## Calculated distance to the site's neighbours, maximum gap near the Fermi level and change in volume per atom of point defects in crystals that contain carbon

The following table summarizes the distance to the site's neighbours, maximum gap near the Fermi level and change in volume per atom calculated for 9 point defects in crystals that contain carbon, where every calculation used PBEsol in Quantum ESPRESSO 7.5.

```
crystal    crystal structure                                             defect  mean distance to neighbours (Å)  max. gap near the Fermi level (eV)  change in volume (%)
ZnCdC2O6                 R-3                                           12.5% Ga                             1.76                                2.93                  2.82
CaCd2C3N6               C2/m                                            8.33% O                             1.22                                2.21                  2.67
C                   P6_3/mmc                          P-doped, cell of 48 atoms                             1.71                                2.54                  2.60
TiSiC2                P6_3mc                         Sb-doped, cell of 32 atoms                             2.10                                1.35                  1.40
Na2PdC2                P-3m1  16.7% B, −1.2% biaxial strain in the (0001) plane                             1.41                                0.54                  1.03
SiC                   Cmc2_1   6.25% N, −1% biaxial strain in the (10-10) plane                             1.91                                1.73                 -0.04
TiC              zinc blende                                            6.25% N                             2.00                                0.26                 -0.69
SnC                   P6_3mc                         Ga-doped, cell of 32 atoms                             2.08                                0.95                 -1.39
GeC              zinc blende                          P-doped, cell of 32 atoms                             1.83                                1.50                 -1.42
```

- A larger change in volume per atom is mostly found in crystals whose maximum gap near the Fermi level is also larger.
- Not all pairs follow the trend. For P-doped GeC, the maximum gap near the Fermi level is larger than for Na2PdC2 with 16.7% B (1.50 eV against 0.54 eV), while the change in volume per atom of P-doped GeC (-1.42 %) is smaller than that of Na2PdC2 with 16.7% B (1.03 %).
- Another case of this kind is SiC with 6.25% N, whose maximum gap near the Fermi level of 1.73 eV exceeds the 1.35 eV of Sb-doped TiSiC2, yet whose change in volume per atom of -0.04 % is smaller than the corresponding 1.40 %.
- The change in volume per atom ranges from -1.42 % for P-doped GeC to 2.82 % for ZnCdC2O6 with 12.5% Ga.